# Crystals that contain palladium: maximum atomic spin moments

For 11 crystals that contain palladium we compute the maximum atomic spin moments with SCAN, using VASP, and collect the results in the table below. The geometries rest on r2SCAN, with which we relax each crystal before the calculations reported here. The mean atomic mass does not come from the calculations. It follows directly from the formula.

| crystal | mean atomic mass (u) | max. spin moment of an atom (μB) |
|---|---|---|
| CoPdPtW (Pmmm) | 136 | 1.819 |
| CoPdPtRu (Pmmm) | 115 | 2.252 |
| FeCoPdPt (Pmmm) | 104 | 3.375 |
| LaNiPd4 (Cmmm) | 104 | 0.860 |
| MnCoPdPt (Pmmm) | 104 | 4.019 |
| LaNi2Pd3 (Cmmm) | 96 | 0.778 |
| CoPd3 (P6_3/mmc) | 95 | 2.302 |
| LaNi4Pd (Cmmm) | 80 | 0.544 |
| Co6NiPd (Pmm2) | 65 | 1.903 |
| Li3PdOs3O8 (R-3m) | 55 | 1.112 |
| Li3Fe3PdO8 (R-3m) | 28 | 4.127 |

Knowing the mean atomic mass of a crystal in this table tells little about its maximum atomic spin moment. Among these crystals, Li3Fe3PdO8 has the largest maximum atomic spin moment, 4.127 μB, and LaNi4Pd the smallest, 0.544 μB. A near match in mean atomic mass between LaNi2Pd3 (96 u) and CoPd3 (95 u) does not carry over to the maximum atomic spin moment, which is 0.778 μB for the one and 2.302 μB for the other.